The table gives calculated density of states near the Fermi level and maximum shift of a host atom for 7 carbon interstitials in crystals that contain copper. The calculations were done in VASP 6.6.1 at the PBEsol level.

| crystal | crystal structure | defect | DOS within 0.4 eV of the Fermi level (states/eV per atom) | max. shift of a host atom (Å) |
|---|---|---|---|---|
| Al4CuRu | I422 | C interstitial, cell of 25 atoms | 0.4 | 0.263 |
| Al2Cu | CdI2 type | C interstitial, cell of 28 atoms | 0.3 | 0.109 |
| CuAgRu | I4mm | C interstitial, cell of 28 atoms | 0.8 | 0.195 |
| Al9CuAgIr | P4mm | C interstitial, cell of 25 atoms | 0.3 | 0.564 |
| AlCuIr | Pmmm | C interstitial, cell of 25 atoms | 0.3 | 1.128 |
| InNi2CuSb | P3m1 | C interstitial, cell of 31 atoms | 0.4 | 0.918 |
| TaAl10Cu | R-3 | C interstitial, cell of 37 atoms | 0.4 | 0.171 |

In this table we could not see any clear relation between the maximum shift of a host atom and the density of states near the Fermi level. Of all the crystals in the table, the C interstitial in AlCuIr has the largest maximum shift of a host atom (1.128 Å) and the C interstitial in Al2Cu the smallest (0.109 Å).